# Calculated electron affinity, ionisation energy and band gap of films that contain tin

The table lists electron affinity, ionisation energy and band gap for 10 films that contain tin, calculated with SCAN in VASP. Structures were relaxed beforehand with PBEsol.

\begin{tabular}{lrrrrr}
\hline
crystal & crystal structure & film & electron affinity (eV) & ionisation energy (eV) & band gap (eV) \\
\hline
SnO2(110) & rutile & 6.7 Å & 6.614 & 8.1 & 1.50 \\
CdGeSnO4(010) & – & 10 Å, Ge at the surface & 4.478 & 6.3 & 1.85 \\
SrSnS2(110) & – & 8 Å, Sn at the surface & 4.174 & 5.4 & 1.22 \\
SnS(010) & Pnma & 8.1 Å & 3.999 & 5.3 & 1.31 \\
SnSe(110) & rock salt & 4.2 Å & 3.568 & 5.0 & 1.42 \\
GeSnN2(010) & Ima2 & 7.7 Å & 3.406 & 4.9 & 1.45 \\
SnPbTeSe(11-20) & R3m & 4.4 Å & 3.529 & 4.8 & 1.22 \\
GeSn2Te2Se(11-20) & P3m1 & 8.5 Å & 4.035 & 4.7 & 0.65 \\
Sn2Pb3Te3Se2(010) & Imm2 & 12.5 Å & 3.534 & 4.2 & 0.64 \\
SnTe(001) & rock salt & 9.4 Å & 3.881 & 4.0 & 0.16 \\
\hline
\end{tabular}

Of all entries, SnO2(110) has the highest ionisation energy (8.1 eV) and SnTe(001) the lowest (4.0 eV). The band gap is mostly larger where the ionisation energy is higher. Against this tendency, the ionisation energy of SrSnS2(110) exceeds that of GeSnN2(010) (5.4 eV against 4.9 eV), while its band gap is smaller: 1.22 eV against 1.45 eV.